## Results for crystals that contain europium: volume per atom and maximum atomic spin moment

For 13 crystals that contain europium, the table gives the volume per atom and maximum atomic spin moment as calculated with PBE+U in VASP.

\begin{tabular}{lrrr}
\hline
crystal & structure & volume per atom (Å³) & max. spin moment of an atom (μB) \\
\hline
Eu4I6O & P6\_3mc & 35.8 & 6.74 \\
Eu5Al3Ga2Sn & P-6m2 & 27.3 & 6.77 \\
EuMgGa & Pnma & 26.6 & 6.77 \\
EuZn2Sn2 & P4/nmm & 24.9 & 6.75 \\
Eu3Zn6Ge2 & Im-3m & 21.4 & 6.77 \\
Eu7InCo4Ge12 & P4/m & 20.9 & 6.71 \\
CaEu2O3 & C2/c & 16.3 & 6.72 \\
EuAl6Ni3 & Pmmn & 16.1 & 6.67 \\
EuAl4Fe4Pt4 & I4/mmm & 15.8 & 6.67 \\
EuFe2Ni3P3 & Cmcm & 13.4 & 6.68 \\
Eu2Co12Si7 & P-6 & 12.9 & 6.64 \\
EuZrB2O6 & R-3c & 12.6 & 6.73 \\
EuCo4C & P6/mmm & 12.6 & 6.72 \\
\hline
\end{tabular}

A mean maximum atomic spin moment of 6.69 μB is found for the 3 crystals that contain cobalt, compared with 6.73 μB for the rest. Crystals with a larger maximum atomic spin moment tend to have a larger volume per atom as well, though not without exception. Compare EuZrB2O6 and EuAl6Ni3: the first has the larger maximum atomic spin moment, 6.73 μB against 6.67 μB, but its volume per atom is smaller, 12.6 Å³ against 16.1 Å³.